**Elastic constant C12, maximum atomic spin moment and degree of spin polarisation near the Fermi level of crystals that contain nickel**

We look at 12 crystals that contain nickel. The table gives their elastic constant C12, maximum atomic spin moment and degree of spin polarisation near the Fermi level. The values were calculated in VASP with r2SCAN.

| crystal | structure | C12 (GPa) | max. spin moment of an atom (μB) | degree of spin polarisation (%) |
|---|---|---|---|---|
| ScNi3 | Cu3Au type | 124.6 | 0.30 | 73.9 |
| MnNi2Si | Heusler | 184.2 | 3.68 | 25.0 |
| CoNi | P4/mmm | 63.9 | 1.94 | 63.6 |
| MnNi2Sb | Heusler | 145.4 | 3.90 | 14.4 |
| Ni7Cu | Fm-3m | 174.7 | 0.72 | 75.3 |
| Ni3Au | Cu3Au type | 167.9 | 0.67 | 78.6 |
| SrNiO2 | P4/mmm | 238.8 | 0.90 | 62.7 |
| CoNi3 | Cu3Au type | 197.9 | 1.98 | 82.9 |
| NiPt | P4/mmm | 150.3 | 0.92 | 61.2 |
| VNiSi | half-Heusler | 155.2 | 0.95 | 96.1 |
| Co3Ni | Cu3Au type | 190.4 | 1.93 | 67.2 |
| FeNi2Sb | Heusler | 153.3 | 3.09 | 42.6 |

Is the elastic constant C12 related to the degree of spin polarisation near the Fermi level here? The table shows no clear link. CoNi and SrNiO2 are almost alike in degree of spin polarisation near the Fermi level, with 63.6 % and 62.7 %. In elastic constant C12 they are clearly apart, with 63.9 GPa and 238.8 GPa.